Crystals that contain iron and their Fermi velocity, maximum atomic spin moment and volume per atom

The table lists the Fermi velocity, maximum atomic spin moment and volume per atom of 9 crystals that contain iron. We calculate all values with LDA in VASP.

| crystal | structure | mean Fermi velocity (×10⁵ m/s) | max. spin moment of an atom (μB) | volume per atom (Å³) |
|---|---|---|---|---|
| TiFeNiRe | P4mm | 2.008 | 0.94 | 12.296 |
| FeNiB2 | Amm2 | 2.290 | 0.45 | 7.564 |
| FeCo3 | Cu3Au type | 2.365 | 1.44 | 9.710 |
| VFe | CsCl type | 2.586 | 0.66 | 11.081 |
| Fe2NiCu | Cm | 2.663 | 2.16 | 10.537 |
| MnFe3 | R-3m | 2.780 | 1.81 | 10.328 |
| FePt | CsCl type | 2.931 | 2.81 | 13.284 |
| FeO | rock salt | 3.052 | 3.36 | 9.107 |
| Fe3Pt | R-3m | 3.529 | 2.57 | 12.208 |

As a rule, the table shows a larger maximum atomic spin moment for crystals whose Fermi velocity is higher. Compared with TiFeNiRe, FeNiB2 goes against the trend. It has a higher Fermi velocity, 2.290 ×10⁵ m/s instead of 2.008 ×10⁵ m/s, and still its maximum atomic spin moment of 0.45 μB is smaller than the 0.94 μB of TiFeNiRe. The maximum atomic spin moment ranges from 0.45 μB for FeNiB2 up to 3.36 μB for FeO. The 3 crystals that contain nickel have a mean maximum atomic spin moment of 1.18 μB, while the others average 2.11 μB. Volumes from LDA usually come out slightly smaller than measured ones, which makes the densities slightly too high.